## Calculated lattice parameter a and maximum zone-centre phonon frequency without LO shift of crystals with the wurtzite structure

Using PW91 as implemented in SIESTA 5.4.2, the lattice parameter a and maximum zone-centre phonon frequency without LO shift were computed for 13 crystals with the wurtzite structure. The table summarizes these values.

```
crystal  a (Å)  max. phonon at Γ, no LO shift (cm⁻¹)
ZnS      3.840                                   339
GaN      3.229                                   652
SiC      3.106                                   826
ZnSe     4.049                                   221
AlN      3.134                                   706
CdSe     4.368                                   183
AlSb     4.409                                   313
BN       2.560                                  1122
InSb     4.694                                   171
CuCl     3.850                                   244
InN      3.612                                   528
ZnTe     4.357                                   188
GaSb     4.395                                   214
```

The maximum zone-centre phonon frequency without LO shift ranges from 171 cm⁻¹ for InSb to 1122 cm⁻¹ for BN. In general, the lattice parameter a is smaller where the maximum zone-centre phonon frequency without LO shift is higher, with some exceptions. The comparison of AlSb with ZnTe runs against this pattern. Although AlSb has a higher maximum zone-centre phonon frequency without LO shift (313 cm⁻¹ versus 188 cm⁻¹), its lattice parameter a of 4.409 Å is larger than that of ZnTe (4.357 Å). The maximum zone-centre phonon frequency without LO shift decreases steadily along the series BN 1122 cm⁻¹, AlN 706 cm⁻¹, GaN 652 cm⁻¹, InN 528 cm⁻¹, in which one element is replaced by the next one down its group.